SIESTA was used with LDA to calculate the Fermi velocity, degree of spin polarisation near the Fermi level and net spin moment per atom of 13 crystals of two elements. The table gives the results. Relaxation of the structures was done first, with PBEsol.

| crystal | mean Fermi velocity (×10⁵ m/s) | degree of spin polarisation (%) | net moment per atom (μB) |
|---|---|---|---|
| Ni3Au (R-3m) | 2.225 | 75.56 | 0.4 |
| NiAg (P4/mmm) | 2.399 | 56.37 | 0.1 |
| Fe3Pd (Cmmm) | 2.409 | 65.10 | 2.1 |
| CoRh (C2/m) | 2.660 | 7.99 | 1.0 |
| CrB2 (P6/mmm) | 2.691 | 53.45 | 0.2 |
| NiPd (R-3m) | 2.845 | 76.49 | 0.5 |
| CoPd (Pmmn) | 2.872 | 74.81 | 1.1 |
| FePt3 (Cu3Au type) | 3.036 | 38.68 | 1.1 |
| FeCo (Imma) | 3.424 | 59.99 | 2.1 |
| FeMo (Cmme) | 4.355 | 0.48 | 1.0 |
| MnO (rock salt) | 4.387 | 25.49 | 2.2 |
| CoIr2 (CdI2 type) | 4.521 | 12.91 | 0.4 |
| Al3Co (R-3m) | 4.750 | 15.36 | 0.1 |

Averaged over the 4 crystals that contain iron, the net spin moment per atom is 1.6 μB. Averaged over the others, it is 0.7 μB. The net spin moment per atom and the Fermi velocity are not clearly related here.